For 11 films that contain cobalt, we report the maximum atomic spin moment and surface energy as obtained from calculations with PBEsol, run in the unnamed plane-wave code.

```
crystal            crystal structure    film  max. spin moment of an atom (μB)  surface energy (J/m²)
FeCo3(11-20)                   P-6m2   3.7 Å                               2.9                  2.797
Co6Cu(11-20)                    R-3m   4.9 Å                               1.8                  2.750
FeCoNi(11-20)                   P3m1   6.2 Å                               2.9                  2.711
MnAlCo2(110)                 Heusler   4.0 Å                               2.6                  2.675
FeCo(110)                  CsCl type   4.0 Å                               2.8                  2.611
Al6CoNiRu4(010)                 Cmmm   6.2 Å                               0.0                  2.460
Co2NiPd(11-20)                  R-3m   5.1 Å                               1.9                  2.323
Ti2Co(110)                    I4/mmm  10.4 Å                               0.1                  2.167
Al2CoAg(110)                  P4/mmm   8.1 Å                               0.1                  1.612
Sr2CoCu2S2O2(100)             I4/mmm   7.6 Å                               2.1                  0.910
MnCoF4(100)                     Cmmm  10.1 Å                               4.2                  0.467
```

- There is no evident connection between the surface energy and the maximum atomic spin moment of the crystals listed here.
- For the 3 crystals that contain iron, the mean surface energy comes to 2.706 J/m², against 1.920 J/m² for the other entries.
- Among the crystals listed, the highest surface energy belongs to FeCo3(11-20) (2.797 J/m²) and the lowest surface energy to MnCoF4(100) (0.467 J/m²).